### Crystals of space group P2_1 and their calculated Debye temperature, shear modulus, minimum optical phonon frequency and formation energy

This table contains the Debye temperature, shear modulus, minimum optical phonon frequency and formation energy of 12 crystals of space group P2_1. All values were obtained from calculations with SevenNet-0 in SevenNet.

| crystal | elastic Debye temperature (K) | shear modulus (GPa) | min. optical phonon at Γ (cm⁻¹) | formation energy (eV/atom) |
|---|---|---|---|---|
| TiSiO4 | 398 | 22.26 | 34.8 | −2.9336 |
| SiCO4 | 598 | 42.84 | 48.8 | −1.8405 |
| PdRuGe2 | 184 | 17.51 | 54.4 | −0.3921 |
| YTaO4 | 450 | 73.31 | 91.0 | −3.2063 |
| CoRuSi2 | 397 | 54.68 | 105.9 | −0.6273 |
| CrMoSi2 | 311 | 30.26 | 99.5 | −0.4772 |
| TiNbO4 | 457 | 46.62 | 107.0 | −2.6376 |
| HfGeO4 | 266 | 18.34 | 13.4 | −2.5257 |
| FeNiSiGe | 345 | 41.36 | 97.2 | −0.3472 |
| Re2SiGe | 209 | 30.78 | 56.6 | −0.1123 |
| GaFe2Sb | 248 | 27.85 | 75.1 | −0.0072 |
| Fe2SiGe | 375 | 48.78 | 100.8 | −0.3531 |

Of the crystals in the table, GaFe2Sb has the highest formation energy (−0.0072 eV/atom) and YTaO4 the lowest (−3.2063 eV/atom). Crystals with a higher formation energy tend to have a lower Debye temperature, although the relation is not strict. The tendency does not hold for SiCO4 and TiSiO4. The formation energy is −1.8405 eV/atom for SiCO4 and −2.9336 eV/atom for TiSiO4, but the Debye temperature of SiCO4, 598 K, is higher than the 398 K of TiSiO4. The same irregularity appears for Fe2SiGe relative to HfGeO4. Here Fe2SiGe has the higher formation energy of the two, with −0.3531 eV/atom against −2.5257 eV/atom, and yet its Debye temperature is higher, amounting to 375 K as against 266 K for HfGeO4. Among the 5 crystals that contain oxygen, the formation energy averages −2.6287 eV/atom, whereas the remaining crystals average −0.3309 eV/atom.